Computed formation energy and net spin moment per atom of selected crystals that contain iridium

Listed here are 12 crystals that contain iridium with their formation energy and net spin moment per atom. The values were calculated with PBEsol, using GPAW.

| crystal | formation energy (eV/atom) | net moment per atom (μB) |
|---|---|---|
| Sr3CoIrO6 (R-3c) | −1.974 | 0.4 |
| GaFe2Ir (Heusler) | 0.004 | 1.3 |
| Mn2PtIr (C2/m) | −0.125 | 0.7 |
| Al4CoCu2Ir (P4mm) | −0.481 | 0.1 |
| NiAgIr2 (P3m1) | 0.244 | 0.2 |
| HfVIrWO8 (Pmmm) | −2.086 | 0.2 |
| NbVIr2O8 (Pmmm) | −1.688 | 0.1 |
| Co6Ir (C2/m) | 0.051 | 1.4 |
| Ba3Mn2IrO9 (R3m) | −2.096 | 0.1 |
| BaMgIrO4 (I4mm) | −1.615 | 0.1 |
| Co2RhIr (P2/m) | 0.277 | 1.2 |
| MnAl2Pt4Ir (R-3m) | −0.457 | 0.5 |

A larger net spin moment per atom generally goes with a higher formation energy in this table, with some exceptions. The tendency does not hold for Sr3CoIrO6 and Al4CoCu2Ir. With a net spin moment per atom of 0.4 μB, Sr3CoIrO6 exceeds Al4CoCu2Ir (0.1 μB), while its formation energy of −1.974 eV/atom is lower than the −0.481 eV/atom of Al4CoCu2Ir. Splitting the table gives a mean net spin moment per atom of 0.2 μB for the 5 crystals that contain oxygen and of 0.8 μB for all others.